### Computed values of mean nearest-neighbour distance and elastic constant C11 across crystals of three elements

The table below lists the mean nearest-neighbour distance and elastic constant C11 of 11 crystals of three elements, calculated with BEEF-vdW in VASP. Unlike the other columns, the mean atomic mass is derived from the formula alone and was not calculated.

```
crystal  structure  mean nearest-neighbour distance (Å)  mean atomic mass (u)  C11 (GPa)
Fe2CoGe      F-43m                                2.480                 60.81      237.4
Y3GaO        Pm-3m                                2.553                 70.49      154.9
Sb2SeO2     I4/mmm                                2.472                 70.90      152.8
Y3AlO        Pm-3m                                2.564                 61.94      152.6
Y3InO        Pm-3m                                2.598                 79.51      139.1
Ca3SiO       Pm-3m                                2.564                 32.86      124.6
Ca3GeO       Pm-3m                                2.578                 41.77      116.9
NaBeBi    P6_3/mmc                                2.807                 80.33      101.1
Y3ScO        Pm-3m                                2.642                 65.53       76.9
LiGaS2       I-42d                                2.342                 35.20       65.2
InAgS2       I-42d                                2.539                 71.70       58.1
```

- The highest elastic constant C11 in the table belongs to Fe2CoGe (237.4 GPa), the lowest to InAgS2 (58.1 GPa).
- No clear relation between the elastic constant C11 and the mean nearest-neighbour distance can be seen in this table.
- Along the series Y3AlO 152.6 GPa, Y3GaO 154.9 GPa, Y3InO 139.1 GPa, in which a single element is exchanged for the one below it in its group, the elastic constant C11 shows no steady trend.